## Crystals of space group Pm, calculated formation energy, volume per atom and density of states near the Fermi level

Below are the calculated formation energy, volume per atom and density of states near the Fermi level of 9 crystals of space group Pm. All values were obtained with PBE in Quantum ESPRESSO.

```json
[
  {"crystal": "Ti3VB4", "formation energy (eV/atom)": -0.83, "volume per atom (Å³)": 10.239, "DOS within 0.2 eV of the Fermi level (states/eV per atom)": 0.5},
  {"crystal": "Nb2AlCoS2", "formation energy (eV/atom)": -0.64, "volume per atom (Å³)": 15.341, "DOS within 0.2 eV of the Fermi level (states/eV per atom)": 0.4},
  {"crystal": "TiPt3Si4", "formation energy (eV/atom)": -0.61, "volume per atom (Å³)": 15.521, "DOS within 0.2 eV of the Fermi level (states/eV per atom)": 0.6},
  {"crystal": "PdPt3Si3Ge", "formation energy (eV/atom)": -0.60, "volume per atom (Å³)": 15.649, "DOS within 0.2 eV of the Fermi level (states/eV per atom)": 0.3},
  {"crystal": "Ti3MoSi3Ge", "formation energy (eV/atom)": -0.57, "volume per atom (Å³)": 15.034, "DOS within 0.2 eV of the Fermi level (states/eV per atom)": 0.6},
  {"crystal": "TiIr3Si3Ge", "formation energy (eV/atom)": -0.57, "volume per atom (Å³)": 15.268, "DOS within 0.2 eV of the Fermi level (states/eV per atom)": 0.5},
  {"crystal": "Ni3Pd2PtSi3", "formation energy (eV/atom)": -0.56, "volume per atom (Å³)": 13.182, "DOS within 0.2 eV of the Fermi level (states/eV per atom)": 0.2},
  {"crystal": "Pd2Pt2Si3Ge", "formation energy (eV/atom)": -0.55, "volume per atom (Å³)": 15.602, "DOS within 0.2 eV of the Fermi level (states/eV per atom)": 0.3},
  {"crystal": "Co3PdSi3Ge", "formation energy (eV/atom)": -0.42, "volume per atom (Å³)": 12.896, "DOS within 0.2 eV of the Fermi level (states/eV per atom)": 0.3}
]
```

Within this set, the density of states near the Fermi level does not follow the volume per atom in any clear way. The volume per atom of TiPt3Si4 (15.521 Å³) is close to that of Pd2Pt2Si3Ge (15.602 Å³), whereas the density of states near the Fermi level differs markedly, at 0.6 states/eV per atom and 0.3 states/eV per atom. PdPt3Si3Ge shows the largest volume per atom, 15.649 Å³, while Ti3VB4 shows the smallest volume per atom, 10.239 Å³.

PBE usually gives volumes slightly larger than measured, and therefore densities slightly too low.